Computed elastic constant C12, volume per atom and elastic constant C13 of crystals that contain magnesium

The table below lists elastic constant C12, volume per atom and elastic constant C13 for 21 crystals that contain magnesium, all calculated with PET-OMat-S in UPET 0.3.1.

| crystal | C12 (GPa) | volume per atom (Å³) | C13 (GPa) |
|---|---|---|---|
| CaMg2Bi2 (P-3m1) | 24.39 | 30.86 | 19.77 |
| LaMg2Ge2 (P-3m1) | 36.36 | 25.38 | 38.84 |
| MgFeO2 (R-3m) | 106.55 | 10.12 | 87.90 |
| Mg2ReB6 (P6/mmm) | 103.45 | 9.19 | 38.37 |
| Mg5SeS4 (R3m) | 43.48 | 23.83 | 35.33 |
| Mg2HgTe2S (P3m1) | 28.64 | 31.21 | 25.55 |
| MgCuS2 (P-4m2) | 43.47 | 20.39 | 61.77 |
| MgZnCd2S4 (P3m1) | 43.67 | 23.88 | 38.68 |
| LiMg10Pb (P-62m) | 24.02 | 23.07 | 19.44 |
| MgSn2Se2S (P-3m1) | 35.13 | 24.75 | 44.79 |
| LaMg2Zn2 (I4/mmm) | 57.18 | 23.16 | 32.95 |
| MgOsO3 (R-3) | 156.97 | 10.82 | 127.19 |
| MgSiP2 (I-42d) | 49.42 | 21.18 | 58.60 |
| MgSnTe2 (R-3m) | 25.03 | 29.92 | 30.39 |
| Cs2Mg2BiSb (P4mm) | 6.81 | 38.75 | 9.14 |
| MgSiO3 (R-3) | 137.33 | 9.07 | 68.13 |
| Mg3SnTe2S2 (P4/mmm) | 35.20 | 24.63 | 25.20 |
| MgHgTeSe (P4/mmm) | 41.66 | 25.74 | 31.35 |
| Mg2Zn5CdSe8 (R3m) | 37.41 | 25.20 | 30.84 |
| Mg7Cd (P-6m2) | 22.33 | 22.27 | 20.68 |
| MgCdSnS3 (P3m1) | 42.67 | 21.30 | 45.35 |

On the whole, the elastic constant C13 follows the elastic constant C12: a crystal with a higher elastic constant C12 usually has a higher elastic constant C13. The tendency does not hold for Mg2ReB6 compared with MgCuS2. Although the elastic constant C12 of Mg2ReB6 is higher, at 103.45 GPa against 43.47 GPa, its elastic constant C13 of 38.37 GPa is lower than the 61.77 GPa of MgCuS2.